Table of calculated formation energy, mean nearest-neighbour distance and band gap for crystals of space group P2

Calculations with PBEsol in Quantum ESPRESSO were carried out for 11 crystals of space group P2. The table gives the resulting formation energy, mean nearest-neighbour distance and band gap. The mean atomic mass listed in the table is not a result of the calculations but follows directly from the chemical formula.

```
crystal      formation energy (eV/atom)  mean atomic mass (u)  mean nearest-neighbour distance (Å)  band gap (eV)
HfSiGeO6                          -2.59                  41.7                               1.6959           4.48
YScTa2O8                          -3.30                  52.0                               1.9642           4.17
ZrHfGe2O8                         -2.56                  45.2                               1.9146           3.56
ZrHfTiGeO8                        -2.95                  43.2                               1.9288           3.12
SiGe2SnO8                         -1.92                  35.0                               1.8354           2.20
WMoSi4                            -0.48                  65.4                               2.5539           0.00
ZrTiV4Si12                        -0.58                  37.8                               2.4916           0.00
CdCuW2O8                          -1.72                  56.0                               1.8894           0.00
TiNbWSi6                          -0.59                  54.8                               2.5281           0.00
ZrTaNbSi6                         -0.63                  59.3                               2.5904           0.00
ZrTiTa4Si12                       -0.62                  66.7                               2.5597           0.00
```

The largest mean nearest-neighbour distance in the table belongs to ZrTaNbSi6 (2.5904 Å), the smallest to HfSiGeO6 (1.6959 Å). Crystals with a larger mean nearest-neighbour distance tend to have a higher mean atomic mass as well, although the relation is not strict. Not every pair follows the trend, however. ZrTiV4Si12 has a larger mean nearest-neighbour distance than CdCuW2O8, with 2.4916 Å compared with 1.8894 Å, but its mean atomic mass of 37.8 u is lower than the 56.0 u of CdCuW2O8.

Band gaps calculated with PBEsol are usually smaller than measured ones.